## Calculated volume per atom and density of crystals of space group I4/mmm

With PBEsol in VASP, the volume per atom and density were calculated for 10 crystals of space group I4/mmm. The table collects the results. Of the listed quantities, only the mean atomic mass is not a calculated result, since the formula fixes it.

| crystal | volume per atom (Å³) | mean atomic mass (u) | density (g/cm³) |
|---|---|---|---|
| Be3C | 6.9 | 9.8 | 2.35 |
| BeCu2O2 | 10.3 | 33.6 | 5.43 |
| Ni11Si4 | 10.8 | 50.5 | 7.76 |
| CaC2 | 15.5 | 21.4 | 2.29 |
| Al | 16.2 | 27.0 | 2.77 |
| SrC2 | 18.5 | 37.2 | 3.34 |
| BaGa2Ir2 | 20.0 | 132.2 | 10.96 |
| BaC2 | 22.5 | 53.8 | 3.96 |
| Mg3Te | 23.4 | 50.1 | 3.56 |
| Rb | 86.5 | 85.5 | 1.64 |

A higher mean atomic mass usually goes with a larger volume per atom in this table, with some exceptions. For BeCu2O2 and CaC2 the tendency is reversed: mean atomic mass 33.6 u against 21.4 u, volume per atom 10.3 Å³ against 15.5 Å³, so BeCu2O2 has the higher mean atomic mass but the smaller volume per atom. At the top end of the volume per atom range stands Rb with 86.5 Å³. The bottom end is Be3C with 6.9 Å³. The volume per atom increases steadily down the group: CaC2 15.5 Å³, SrC2 18.5 Å³, BaC2 22.5 Å³.